The table below lists the formation energy, net spin moment per atom outside the frozen 4f shells and volume per atom of 7 crystals that contain cobalt, all calculated with PBE in VASP 6.6.1. With PBE, crystals generally come out slightly too large, and their densities correspondingly slightly too low.

```
crystal              formation energy (eV/atom)  net moment per atom, without frozen 4f (μB)  volume per atom (Å³)
Pr5In4Co2 (Pbam)                         -0.368                                         0.00                  26.0
Sm6AlCo2 (Immm)                          -0.179                                         0.00                  26.0
Nd3Co2Ge3 (Cmcm)                         -0.621                                         0.19                  20.9
PrCoP2 (Cmce)                            -0.986                                         0.06                  17.8
Tm2Ga9Co2Ru (Cmcm)                       -0.479                                         0.00                  16.0
Dy2Fe11Co6B3 (R-3m)                      -0.096                                         1.43                  12.2
TbCo8Si3 (C2/c)                          -0.432                                         0.50                  12.1
```

As a loose trend, the volume per atom is smaller in those crystals whose net spin moment per atom outside the frozen 4f shells is larger. The comparison of Nd3Co2Ge3 with Tm2Ga9Co2Ru goes against the trend. With 0.19 μB to 0.00 μB, Nd3Co2Ge3 has the larger net spin moment per atom outside the frozen 4f shells, but with 20.9 Å³ to 16.0 Å³, its volume per atom is the larger of the two.